The table below collects the maximum atomic spin moment and gap between filled and empty levels of 10 point defects in crystals that contain tin, all of which were calculated with mBJ in VASP. Structural relaxation had been performed earlier with r2SCAN, and the resulting crystal structures were used as they were.

```
crystal	crystal structure	defect	max. spin moment of an atom (μB)	gap between filled and empty levels (eV)
HfSnO4	Pmn2_1	6.25% N	0.59	3.832
Hf3SnO8	Immm	Al-doped, cell of 24 atoms	0.35	0.040
SnC	zinc blende	Bi-doped, cell of 32 atoms	0.13	0.000
SiGe2SnO8	C2/m	12.5% Cl	0.43	0.000
Si5SnN8	Pm	4.17% O	0.33	0.811
Sn3N4	Fd-3m	Sn vacancy (6-fold site), cell of 27 atoms	0.60	0.000
Hf2SiSnO8	I-4m2	V-doped, cell of 24 atoms	1.08	0.000
MgSnP2	I-42d	Mg vacancy, cell of 31 atoms	0.23	0.000
PbSnS2	Amm2	S-on-Pb antisite, cell of 24 atoms	0.78	0.396
Si3Sn3N8	P-6	C-doped, cell of 28 atoms	0.42	2.510
```

For the crystals considered here, knowing the gap between filled and empty levels says little about the maximum atomic spin moment, as no consistent relation between them can be seen.